Crystals of two elements compared by mean nearest-neighbour distance and density of states near the Fermi level

None of the values below were measured. The mean nearest-neighbour distance and density of states near the Fermi level of these 15 crystals of two elements were calculated with LDA in SIESTA.

| crystal | structure | mean nearest-neighbour distance (Å) | DOS within 0.2 eV of the Fermi level (states/eV per atom) |
|---|---|---|---|
| MoN | I4/mmm | 2.063 | 0.444 |
| TaB | Cmcm | 2.122 | 0.202 |
| BiO2 | I4_1/amd | 2.234 | 0.255 |
| GaSi | zinc blende | 2.410 | 0.573 |
| CuMo | P4/nmm | 2.529 | 0.561 |
| Ge3Pb | P-4m2 | 2.550 | 0.111 |
| TiCu | R-3m | 2.606 | 0.973 |
| NbAu2 | P6/mmm | 2.671 | 0.305 |
| W3Mo2 | Fmmm | 2.706 | 0.535 |
| SiPb2 | Imm2 | 2.718 | 0.182 |
| HfIr3 | Cu3Au type | 2.752 | 0.655 |
| NbMo | CsCl type | 2.753 | 0.553 |
| ZrRu | CsCl type | 2.784 | 0.310 |
| CdAu | CsCl type | 2.849 | 0.239 |
| AuBi4 | Ccce | 2.938 | 0.395 |

No clear pattern links mean nearest-neighbour distance and density of states near the Fermi level among these crystals. Although CuMo and Ge3Pb share nearly the same mean nearest-neighbour distance (2.529 Å and 2.550 Å), they differ clearly in density of states near the Fermi level, with 0.561 states/eV per atom and 0.111 states/eV per atom.